**Calculated surface energy, density of states near the Fermi level and work function of films that contain rhodium**

The table lists the surface energy, density of states near the Fermi level and work function of 14 films that contain rhodium. All values were calculated with PBEsol in VASP.

| crystal | crystal structure | film | surface energy (J/m²) | DOS within 0.2 eV of the Fermi level (states/eV per atom) | work function (eV) |
|---|---|---|---|---|---|
| Rh2SiGe(010) | Pmc2_1 | 19.3 Å | 2.40 | 0.35 | 4.6 |
| LaRhSi3(100) | I4mm | 10.6 Å | 1.34 | 0.37 | 3.9 |
| Al4CuRh(100) | I422 | 9.0 Å | 1.70 | 0.39 | 4.4 |
| Rh2P(111) | antifluorite | 9.5 Å | 1.83 | 0.43 | 4.6 |
| Ga2RhRu(110) | Heusler | 10.6 Å | 1.91 | 0.48 | 4.8 |
| BaRh2As2(101) | I4/mmm | 11.5 Å | 0.97 | 0.52 | 4.1 |
| Nb2GaRh(110) | Pmmm | 6.9 Å | 2.02 | 0.82 | 4.8 |
| RhO2(100) | rutile | 11.2 Å | 1.82 | 0.84 | 6.4 |
| TiRh(11-20) | R-3m | 5.9 Å | 1.98 | 1.03 | 3.9 |
| Al4CoRh2Ru(110) | P4mm | 4.2 Å | 2.45 | 1.04 | 4.8 |
| Hf2VRh(110) | P4/mmm | 9.1 Å | 2.11 | 1.06 | 4.1 |
| RhRu(100) | C2 | 9.1 Å | 3.18 | 1.24 | 4.9 |
| Co3Rh(311) | Cu3Au type | 6.5 Å | 2.74 | 1.30 | 4.7 |
| Rh3W(0001) | P6_3/mmc | 6.5 Å | 2.81 | 1.36 | 5.3 |

The surface energy is highest for RhRu(100), with 3.18 J/m². It is lowest for BaRh2As2(101), with 0.97 J/m². The surface energy and the density of states near the Fermi level tend to rise together. Where the surface energy is higher, the density of states near the Fermi level is mostly higher too. The tendency fails for Rh2SiGe(010) and RhO2(100). Of the two, Rh2SiGe(010) has the higher surface energy, with 2.40 J/m² against 1.82 J/m². But the density of states near the Fermi level of Rh2SiGe(010) is lower: 0.35 states/eV per atom against 0.84 states/eV per atom. The mean surface energy is 2.51 J/m² for the 3 crystals that contain ruthenium. It is 1.97 J/m² for the remaining crystals.